Below are the ionisation energy, electron affinity and mean nearest-neighbour distance of 6 films with (11-20) faces, each calculated with PBE using Quantum ESPRESSO 7.5.

| crystal | crystal structure | film | ionisation energy (eV) | electron affinity (eV) | mean nearest-neighbour distance (Å) |
|---|---|---|---|---|---|
| AlGaO3(11-20) | R3c | 4.9 Å | 6.793 | 4.84 | 1.8473 |
| ZnGeO3(11-20) | R3c | 10.2 Å | 6.994 | 5.83 | 1.8859 |
| ScGaN2(11-20) | P3m1 | 5.1 Å | 4.417 | 2.92 | 1.9470 |
| Rb2LiFeF6(11-20) | P-3m1 | 12.1 Å | 5.791 | 4.68 | 2.1140 |
| CdPbTeSe(11-20) | R3m | 4.4 Å | 5.228 | 3.22 | 2.7051 |
| ZnCd2Te3(11-20) | P3m1 | 6.9 Å | 5.286 | 3.76 | 2.7335 |

Of all entries, ZnGeO3(11-20) shows the highest ionisation energy, 6.994 eV. At the other end is ScGaN2(11-20), with 4.417 eV. Sorted by electron affinity, the crystals stand in exactly the same order as sorted by ionisation energy, without exception.